**Table of formation energy, volume per atom and density for crystals that contain selenium**

The table below lists the formation energy, volume per atom and density of 6 crystals that contain selenium. All values were calculated with PBEsol in VASP 6.6.1.

```
crystal       structure  formation energy (eV/atom)  volume per atom (Å³)  density (g/cm³)
Hg2Pb2Te2SeS       Pmm2                      −0.138                 35.54            6.902
Mg2Cd2TeSe3          C2                      −0.806                 28.68            4.617
MgZn3Se4             Cm                      −0.788                 23.35            4.767
Hf4Se3S5             Cm                      −1.493                 23.01            6.682
Ge2BiSbTeSe4         Cm                      −0.209                 26.66            6.363
TiSn3TeSe3S4         Cm                      −0.523                 24.58            5.048
```

Crystals with a higher formation energy tend to have a larger volume per atom as well. The tendency does not hold for TiSn3TeSe3S4 compared with Mg2Cd2TeSe3. With −0.523 eV/atom its formation energy is higher than the −0.806 eV/atom of Mg2Cd2TeSe3, while its volume per atom of 24.58 Å³ is smaller than 28.68 Å³. The formation energy spans from −1.493 eV/atom for Hf4Se3S5 to −0.138 eV/atom for Hg2Pb2Te2SeS.